# Band gaps calculated for crystals of space group P1 that contain sulfur

Calculated values of the band gaps are reported for 17 crystals of space group P1 that contain sulfur. GPAW 26.7.0 was used throughout, with HSE06@PBE as the method. Prior to these calculations, all structures were relaxed at the PBEsol level. The mean atomic mass is included for reference and is derived from the chemical formula rather than from the calculations.

\begin{tabular}{lrr}
\hline
crystal & band gap (eV) & mean atomic mass (u) \\
\hline
Li4H4SeSO10 & 6.4 & 15 \\
SiSeS & 3.5 & 46 \\
ZnBe2Cd3S6 & 3.0 & 51 \\
Li4C2S5O & 2.8 & 19 \\
GeSeS & 2.7 & 61 \\
MgZnCd2TeS3 & 2.3 & 67 \\
SnSeS & 2.2 & 77 \\
La3Y3TaNbS14 & 2.1 & 64 \\
MgZnCd2Te2S2 & 2.1 & 79 \\
AlGa3TeSeS2 & 2.1 & 63 \\
GaInAu2S6 & 2.1 & 77 \\
Al3Ga5Te2Se2S4 & 2.0 & 61 \\
MgZnCd2Te3S & 1.9 & 91 \\
MgHgSi2S5O & 1.7 & 46 \\
Zn4Cd8Te4SeS7 & 1.6 & 82 \\
Ba2Se3S & 1.4 & 91 \\
Ge6Te5S & 0.8 & 92 \\
\hline
\end{tabular}

Among the crystals considered, Li4H4SeSO10 has the largest band gap, at 6.4 eV, while the smallest band gap, 0.8 eV, is obtained for Ge6Te5S. A tendency for the mean atomic mass to be lower in crystals whose band gap is larger can be seen in the table. Contrary to this tendency, SnSeS has a larger band gap than MgHgSi2S5O (2.2 eV against 1.7 eV), while its mean atomic mass is higher (77 u against 46 u). Another deviation is observed for MgZnCd2TeS3, whose band gap is larger than that of Al3Ga5Te2Se2S4 (2.3 eV versus 2.0 eV). Nevertheless, the mean atomic mass obtained for MgZnCd2TeS3, 67 u, is higher than the 61 u found for Al3Ga5Te2Se2S4. Down the group, the band gap decreases monotonically: SiSeS 3.5 eV, GeSeS 2.7 eV, SnSeS 2.2 eV.